## Computed mean nearest-neighbour distance and formation energy of crystals of space group Cm that contain selenium

For 14 crystals of space group Cm that contain selenium I calculated the mean nearest-neighbour distance and formation energy with MACE-MPA-0, running the calculations in MACE. The results are in the table that follows. I did not calculate the mean atomic mass. It comes directly from the chemical formula.

```
crystal,mean nearest-neighbour distance (Å),mean atomic mass (u),formation energy (eV/atom)
Zn5SeS4,2.370,53.4,-0.7926
Zr2V2SeS7,2.414,49.0,-1.0906
AlGa2InSe6,2.492,75.5,-0.5740
Mg2SeS,2.506,39.9,-1.3363
Mg4Se3S,2.535,45.8,-1.2969
ZnPb3Se2S2,2.612,113.6,-0.4885
Ge2BiSbSe5,2.630,96.8,-0.2495
GeSnSb2Se5,2.702,92.2,-0.2593
In4Se2SCl,2.778,85.6,-0.4743
In4Se2SBr,2.799,91.1,-0.4516
Sc2Ge2Te4Se,2.810,91.6,-0.7254
In4Se2SI,2.814,97.0,-0.3948
Ge2Bi2Te4Se,2.843,128.1,-0.1675
Sb4Te5Se,2.995,120.4,-0.1764
```

Of all the crystals here, Sb4Te5Se has the largest mean nearest-neighbour distance (2.995 Å), while Zn5SeS4 has the smallest (2.370 Å). As a tendency, the mean atomic mass and the mean nearest-neighbour distance rise together in this table. Compare ZnPb3Se2S2 with In4Se2SBr. Although ZnPb3Se2S2 has the higher mean atomic mass, 113.6 u against 91.1 u, its mean nearest-neighbour distance of 2.612 Å is smaller than that of In4Se2SBr, 2.799 Å. Calculations of this kind do not show whether all of these crystals can be made, and some of them exist only on paper.